**Calculated Fermi velocity and density of crystals that contain cobalt**

This table contains calculated Fermi velocity and density for 11 crystals that contain cobalt. Method: r2SCAN. Program: VASP 6.6.1.

```
crystal,mean Fermi velocity (×10⁵ m/s),density (g/cm³)
CoIrRuW (Pmmm),5.17,16.59
TaCo (CsCl type),4.73,13.74
TaAlCoIr (P4mm),4.72,13.94
MnCoNiPd (Pmm2),4.56,8.99
HfAlCoCu (Pmm2),3.83,9.53
MnCoPdPt (Pmm2),3.73,12.24
CoTe (NiAs type),3.57,9.00
CoNiSiSn (P4mm),3.54,8.03
CoNiMo2 (P3m1),3.48,9.57
Co3Cu (P-6m2),3.25,9.14
ZrInFeCo (F-43m),1.87,8.87
```

The highest Fermi velocity in the table belongs to CoIrRuW (5.17 ×10⁵ m/s), the lowest Fermi velocity to ZrInFeCo (1.87 ×10⁵ m/s). The table shows a tendency for the density to be higher in crystals whose Fermi velocity is higher. Against the trend, MnCoNiPd, although its Fermi velocity (4.56 ×10⁵ m/s) is higher than that of CoNiMo2 (3.48 ×10⁵ m/s), has a density of 8.99 g/cm³, which is lower than the 9.57 g/cm³ of CoNiMo2. A further exception is CoNiSiSn: its Fermi velocity is higher than that of Co3Cu (3.54 ×10⁵ m/s against 3.25 ×10⁵ m/s), yet its density is lower (8.03 g/cm³ against 9.14 g/cm³).